For this exercise, the band gaps of 7 crystals of three elements were calculated with r2SCAN0, using the unnamed code, and collected in the table below. All crystal structures had been relaxed beforehand with PBE. We obtained the mean atomic mass from the formula of each crystal, not from the calculations.

```json
[
  {"crystal": "Sc7InN8", "structure": "C2/m", "band gap (eV)": 2.331, "mean atomic mass (u)": 33.8},
  {"crystal": "ZrSi3O8", "structure": "P2/m", "band gap (eV)": 4.053, "mean atomic mass (u)": 25.3},
  {"crystal": "Si2GeN4", "structure": "Pm", "band gap (eV)": 6.088, "mean atomic mass (u)": 26.4},
  {"crystal": "ScTaO4", "structure": "P2/c", "band gap (eV)": 6.825, "mean atomic mass (u)": 48.3},
  {"crystal": "YTaO4", "structure": "P2/c", "band gap (eV)": 6.764, "mean atomic mass (u)": 55.6},
  {"crystal": "NaGdO2", "structure": "I4_1/amd", "band gap (eV)": 6.099, "mean atomic mass (u)": 53.1},
  {"crystal": "CeSiO4", "structure": "I4_1/amd", "band gap (eV)": 4.147, "mean atomic mass (u)": 38.7}
]
```

Reading down the column, we found the largest band gap for ScTaO4 (6.825 eV) and the smallest band gap for Sc7InN8 (2.331 eV). On the whole, the band gap was larger where the mean atomic mass was higher. For Sc7InN8 compared with ZrSi3O8, the tendency was reversed. The mean atomic mass was 33.8 u against 25.3 u, while the band gap was 2.331 eV against 4.053 eV, so Sc7InN8 had the higher mean atomic mass and still the smaller band gap.